## Comparison of elastic constant C44, maximum zone-centre phonon frequency without LO shift, Poisson's ratio and longitudinal speed of sound across crystals that contain cobalt

The table lists the elastic constant C44, maximum zone-centre phonon frequency without LO shift, Poisson's ratio and longitudinal speed of sound of 11 crystals that contain cobalt, calculated with MEAM in LAMMPS.

\begin{tabular}{lrrrrr}
\hline
crystal & structure & C44 (GPa) & max. phonon at Γ, no LO shift (cm⁻¹) & Poisson's ratio & longitudinal speed of sound (km/s) \\
\hline
Ti5Co11 & P4mm & 103 & 353 & 0.33 & 5.96 \\
CoNi3 & Cu3Au type & 132 & 317 & 0.29 & 6.03 \\
Co3Pd2 & I4/mmm & 148 & 316 & 0.27 & 6.55 \\
Fe2Co7Ni & P3m1 & 75 & 297 & 0.32 & 6.03 \\
Co4Pd & I4/mmm & 120 & 294 & 0.29 & 6.13 \\
FeCo3Ni & R3m & 70 & 281 & 0.32 & 5.95 \\
CoCu2 & fluorite & 53 & 275 & 0.30 & 4.80 \\
CoCu & P-3m1 & 52 & 260 & 0.34 & 5.46 \\
Mn4FeCo3 & P4/mmm & 93 & 247 & 0.39 & 5.26 \\
Co2Cu & CdI2 type & 59 & 246 & 0.34 & 5.70 \\
CoCu2 & I4/mmm & 79 & 213 & 0.33 & 5.24 \\
\hline
\end{tabular}

The longitudinal speed of sound and the maximum zone-centre phonon frequency without LO shift broadly increase together across the table. Compare Co4Pd and Ti5Co11. The longitudinal speed of sound is higher for Co4Pd (6.13 km/s) than for Ti5Co11 (5.96 km/s), while the maximum zone-centre phonon frequency without LO shift is lower for Co4Pd (294 cm⁻¹) than for Ti5Co11 (353 cm⁻¹). Averaged over the 4 crystals that contain copper, the maximum zone-centre phonon frequency without LO shift is 248 cm⁻¹. The remaining crystals average 301 cm⁻¹.